Here you will find 9 point defects in crystals that contain sulfur together with their defect formation energy and maximum gap near the Fermi level. Every value comes from an rVV10 calculation run in the unnamed code.

| crystal | crystal structure | defect | defect formation energy (eV) | max. gap near the Fermi level (eV) |
|---|---|---|---|---|
| Cu2SO4 | Fddd | O vacancy, cell of 27 atoms | 2.5 | 1.080 |
| WMoTe3S | P3m1 | Cu interstitial, cell of 25 atoms | 1.3 | 0.221 |
| Bi2Sb2Te5S | Cm | Te vacancy (site 1 of 5), cell of 29 atoms | 1.4 | 0.234 |
| W3MoS8 | P-6m2 | S vacancy (site 2 of 4), cell of 47 atoms | 3.2 | 0.409 |
| GeBiSbS4 | R3m | Cu interstitial, cell of 29 atoms | 0.5 | 0.237 |
| GeS2 | Ibam | S-on-Ge antisite, −2.4% biaxial strain in the (001) plane, cell of 36 atoms | 3.4 | 1.114 |
| Li3AlGa2Se3S3 | Cm | Al interstitial, cell of 37 atoms | 0.4 | 0.317 |
| Ga8Se5S3 | P3m1 | Cu interstitial, cell of 49 atoms | 1.8 | 0.507 |
| Sn2SeS | Pmn2_1 | Se vacancy, cell of 31 atoms | 2.0 | 0.406 |

If you sort by defect formation energy, the S-on-Ge antisite in GeS2 comes out on top with 3.4 eV, while the Al interstitial in Li3AlGa2Se3S3 sits at the bottom with 0.4 eV. Crystals with a larger maximum gap near the Fermi level tend to have a higher defect formation energy as well, though not in every case. One exception is the Al interstitial in Li3AlGa2Se3S3. Its maximum gap near the Fermi level is larger than that of the Cu interstitial in WMoTe3S (0.317 eV against 0.221 eV), yet its defect formation energy is lower (0.4 eV against 1.3 eV).

These are neutral defects, and the energies assume atoms are exchanged with the pure elements.